Below are the formation energy and mean nearest-neighbour distance of 19 crystals that contain selenium. None of these values is measured: each was calculated with r2SCAN+D3(BJ), using VASP.

```
crystal	formation energy (eV/atom)	mean nearest-neighbour distance (Å)
As2SeS2 (I4_1md)	-0.04	2.31
W2Mo2Se3S5 (Cm)	-0.89	2.43
TaNbW2Se3S5 (Pm)	-0.98	2.46
ReMoSe2S2 (P-6m2)	-0.58	2.46
PtSnSe2S2 (P2/m)	-0.51	2.47
GaInSeS (P-6m2)	-0.71	2.48
HfTiSe2S2 (P2/m)	-1.58	2.50
TaInSe2S2 (Pm)	-0.82	2.52
TiSnSe3S (P3m1)	-0.88	2.59
ZrSeS (P2_1/m)	-1.72	2.60
Hf2TeSeS2 (P-1)	-1.58	2.60
ZrTi2Sn2Se10 (C2/m)	-0.98	2.61
SnSeS (P3m1)	-0.51	2.62
Sn3Se4S2 (P-1)	-0.48	2.63
In8Te3Se3S2 (Pm)	-0.58	2.66
Ga5SbTe7Se2 (P3m1)	-0.24	2.75
Zr4Te5Se3 (Pm)	-1.25	2.77
Sb4TeSe5 (Cm)	-0.26	2.83
Sb4Te5Se (C2/m)	-0.16	3.00
```

At the top of the range for mean nearest-neighbour distance is Sb4Te5Se, with 3.00 Å. At the bottom is As2SeS2, with 2.31 Å. The formation energy and the mean nearest-neighbour distance do not appear to be related in any clear way for these crystals.